Table of mean nearest-neighbour distance, density and minimum optical phonon frequency for crystals of space group P-43m

The table holds calculated mean nearest-neighbour distance, density and minimum optical phonon frequency for 16 crystals of space group P-43m. The method was r2SCAN, and the program was VASP 6.6.1.

\begin{tabular}{lrrr}
\hline
crystal & mean nearest-neighbour distance (Å) & density (g/cm³) & min. optical phonon at Γ (cm⁻¹) \\
\hline
Ga4Sb3N & 2.293 & 5.798 & 67 \\
Cd4Te3Se & 2.746 & 5.631 & 36 \\
Ga4BiAs3 & 2.511 & 5.944 & 59 \\
CdHg3Se4 & 2.669 & 7.247 & 12 \\
B4Sb3P & 2.117 & 5.589 & 138 \\
Cu4ICl3 & 2.371 & 4.787 & 44 \\
Ga3InP4 & 2.394 & 4.318 & 92 \\
ScIn3N4 & 2.129 & 6.019 & 118 \\
NbCu3S4 & 2.326 & 4.147 & 77 \\
SiC7 & 1.629 & 3.399 & 543 \\
Ga4SbP3 & 2.416 & 4.615 & 87 \\
Cd4TeS3 & 2.599 & 5.046 & 46 \\
In4Sb3N & 2.477 & 5.954 & 47 \\
Al4Sb3N & 2.251 & 4.384 & 79 \\
Si5Ge3 & 2.377 & 3.545 & 111 \\
Hg4Se3S & 2.622 & 7.726 & 12 \\
\hline
\end{tabular}

As a rule, the minimum optical phonon frequency is lower in the crystals whose mean nearest-neighbour distance is larger. The rule is not strict. The trend has exceptions. One is Ga3InP4. Its mean nearest-neighbour distance is 2.394 Å, above the 2.293 Å of Ga4Sb3N. But its minimum optical phonon frequency, 92 cm⁻¹, is higher than the 67 cm⁻¹ of Ga4Sb3N. Going down the group in Al4Sb3N 79 cm⁻¹, Ga4Sb3N 67 cm⁻¹, In4Sb3N 47 cm⁻¹, the minimum optical phonon frequency falls step by step.